Calculations with PBE in SIESTA provided the band gap and effective electron mass of 14 crystals that contain arsenic, which are summarized in the table below. These calculations start from structures that had previously been relaxed with PBEsol. Unlike the other columns, the mean atomic mass is taken from the formula and not from the calculations. Band gaps calculated with PBE are usually smaller than measured ones.

\begin{tabular}{lrrr}
\hline
crystal & band gap (eV) & mean atomic mass (u) & electron mass (mₑ) \\
\hline
BaCdAsF (P4/nmm) & 1.099 & 85.92 & 0.237 \\
AlGaIn2As4 (Pmm2) & 0.446 & 78.25 & 0.035 \\
Al5GaSb5As (Pm) & 0.533 & 74.03 & 0.084 \\
Ga4SbAs2P (Pmm2) & 0.331 & 72.68 & 0.038 \\
Y2AlGaAs4 (Cm) & 0.503 & 71.78 & 0.095 \\
Al2Ga2SbAs3 (C2) & 0.935 & 67.49 & 0.086 \\
AlGa2As3 (I-4m2) & 0.912 & 65.20 & 0.061 \\
FeAsS (P2\_1/c) & 0.796 & 54.28 & 2.648 \\
Al7GaAs6P2 (Imm2) & 1.285 & 48.13 & 0.214 \\
Mg3As2 (Pn-3m) & 0.631 & 44.55 & 0.089 \\
Mg3AsP (P-42m) & 0.814 & 35.76 & 0.123 \\
Al6AsP5 (Pm) & 1.373 & 32.64 & 0.315 \\
LiScAs2O7 (C2) & 3.590 & 28.52 & 0.578 \\
Na2AsPH8O10 (Pm) & 4.375 & 14.54 & 0.687 \\
\hline
\end{tabular}

- Of all entries, AlGaIn2As4 shows the smallest effective electron mass, 0.035 mₑ, and FeAsS the largest, 2.648 mₑ.
- The band gap and the effective electron mass tend to rise together: a larger band gap usually comes with a larger effective electron mass.
- Not every pair follows the rule. For Al7GaAs6P2 the band gap is 1.285 eV and for FeAsS it is 0.796 eV, yet the effective electron mass of Al7GaAs6P2 (0.214 mₑ) is smaller than that of FeAsS (2.648 mₑ).